For 8 crystals that contain tantalum, we calculated the formation energy, electron–phonon coupling constant, electron mean free path at 300 K and phonon-limited resistivity at 300 K with PBEsol, using the unnamed code, and collect the results here.

```
crystal    structure  formation energy (eV/atom)  electron–phonon coupling λ  electron mean free path at 300 K (nm)  resistivity from phonons at 300 K (μΩ cm)
Ta3Nb          Fm-3m                       0.004                        1.01                                   3.38                                       13.5
Ta3Mo          Fm-3m                      -0.065                        0.62                                   5.71                                        9.6
Ta3Ru          Fm-3m                      -0.211                        0.25                                  12.97                                        8.6
TaNi          P4/nmm                      -0.255                        0.32                                   8.21                                       14.7
TaNi3       P6_3/mmc                      -0.370                        0.34                                   7.59                                       29.4
TiTaV2Si4       Pmm2                      -0.429                        0.39                                   6.89                                       18.9
TaPd3       P6_3/mmc                      -0.485                        0.31                                  10.29                                       23.4
TaPt          P4/nmm                      -0.620                        0.39                                   8.62                                       15.4
```

Crystals with a higher formation energy tend to have a lower phonon-limited resistivity at 300 K. Despite a formation energy of -0.370 eV/atom, higher than the -0.620 eV/atom of TaPt, TaNi3 has a phonon-limited resistivity at 300 K of 29.4 μΩ cm, which is higher than the 15.4 μΩ cm of TaPt. Likewise, the phonon-limited resistivity at 300 K of Ta3Nb is higher than that of Ta3Ru (13.5 μΩ cm against 8.6 μΩ cm), even though Ta3Nb has the higher formation energy, 0.004 eV/atom compared with -0.211 eV/atom. In this set, the formation energy is highest for Ta3Nb (0.004 eV/atom) and lowest for TaPt (-0.620 eV/atom).